Values of maximum gap near the Fermi level and distance to the site's neighbours for point defects in crystals that contain germanium

Each row of the table is one of 12 point defects in crystals that contain germanium. The columns hold maximum gap near the Fermi level and distance to the site's neighbours, and these were computed in GPAW 26.7.0 with PBEsol.

```json
[
  {"crystal": "Ge2Bi2Se5", "crystal structure": "–", "defect": "5% Br, sheet", "max. gap near the Fermi level (eV)": 0.5, "mean distance to neighbours (Å)": 3.0381},
  {"crystal": "GeSb2Te4", "crystal structure": "–", "defect": "12.5% Si, sheet", "max. gap near the Fermi level (eV)": 0.4, "mean distance to neighbours (Å)": 2.8641},
  {"crystal": "Si7Ge", "crystal structure": "Amm2", "defect": "As-doped, cell of 32 atoms", "max. gap near the Fermi level (eV)": 0.3, "mean distance to neighbours (Å)": 2.4246},
  {"crystal": "GeC", "crystal structure": "zinc blende", "defect": "12.5% P", "max. gap near the Fermi level (eV)": 0.3, "mean distance to neighbours (Å)": 2.2549},
  {"crystal": "Ge2TeSe", "crystal structure": "–", "defect": "25% Br, sheet", "max. gap near the Fermi level (eV)": 0.4, "mean distance to neighbours (Å)": 3.0073},
  {"crystal": "Si5Ge2", "crystal structure": "R3m", "defect": "B-doped, cell of 42 atoms", "max. gap near the Fermi level (eV)": 0.3, "mean distance to neighbours (Å)": 2.0785},
  {"crystal": "SiGe2", "crystal structure": "P3m1", "defect": "8.33% Ga", "max. gap near the Fermi level (eV)": 0.3, "mean distance to neighbours (Å)": 2.4377},
  {"crystal": "SiGe", "crystal structure": "P3m1", "defect": "4.17% Sb", "max. gap near the Fermi level (eV)": 0.3, "mean distance to neighbours (Å)": 2.6170},
  {"crystal": "ScGe2SbSe5", "crystal structure": "–", "defect": "5% Bi, sheet", "max. gap near the Fermi level (eV)": 0.5, "mean distance to neighbours (Å)": 2.8506},
  {"crystal": "GeS", "crystal structure": "–", "defect": "5.56% Sb, sheet", "max. gap near the Fermi level (eV)": 0.8, "mean distance to neighbours (Å)": 2.5928},
  {"crystal": "Ge3N4", "crystal structure": "I-43d", "defect": "12.5% O", "max. gap near the Fermi level (eV)": 0.7, "mean distance to neighbours (Å)": 1.9320},
  {"crystal": "GeO2", "crystal structure": "Pbcn", "defect": "12.5% Ag", "max. gap near the Fermi level (eV)": 0.7, "mean distance to neighbours (Å)": 2.0373}
]
```

Put the distance to the site's neighbours column next to the maximum gap near the Fermi level column and no pattern appears. In this set there is no clear link between them. SiGe with 4.17% Sb has a distance to the site's neighbours of 2.6170 Å and GeS with 5.56% Sb one of 2.5928 Å, so the two are nearly equal in this respect. Their maximum gap near the Fermi level tells a different story: 0.3 eV for SiGe with 4.17% Sb, 0.8 eV for GeS with 5.56% Sb.

The 3 crystals that contain selenium have a mean distance to the site's neighbours of 2.9653 Å. For the rest, the mean is 2.3599 Å. Of all the crystals here, Ge2Bi2Se5 with 5% Br has the largest distance to the site's neighbours, with 3.0381 Å. The smallest distance to the site's neighbours is found for Ge3N4 with 12.5% O, with 1.9320 Å.